### Table of density and elastic constant C13 for crystals that contain carbon

This table gathers calculated density and elastic constant C13 for 14 crystals that contain carbon. The calculations were done in UPET with PET-OMat-S. We list the mean atomic mass for reference. It is worked out from the formula, not from the calculations.

```
crystal      structure  mean atomic mass (u)  density (g/cm³)  C13 (GPa)
TaW2MoCN3         P3m1                  87.3           13.785        181
NbW4C5          I4/mmm                  88.8           13.774        207
Hf2WC3          I4/mmm                  96.1           13.600        103
ZrHf3CN3           R3m                  85.1           11.757        152
HfVCN           P4/mmm                  63.9            9.841        105
Co3C              R-3c                  47.2            8.135        165
LuIn3C3       P6_3/mmc                  79.4            8.091         53
Ge2Pb3C          I-4m2                 129.8            7.606         39
Mo2SiC            R-3m                  58.0            7.449        189
WSi4C5             R3m                  35.6            5.388         79
BaV2C2            P4mm                  52.6            4.760         38
Ga2CS              R3m                  45.9            4.630         29
Si3Sn2C           P3m1                  55.6            4.340         42
Cu4Se3C4SN4        R3m                  39.2            3.343         26
```

The elastic constant C13 and the density mostly rise together here. Not every pair fits. Mo2SiC has an elastic constant C13 of 189 GPa and Hf2WC3 one of 103 GPa, so the elastic constant C13 of Mo2SiC is higher, but the density of Mo2SiC is lower: 7.449 g/cm³, compared with 13.600 g/cm³ for Hf2WC3.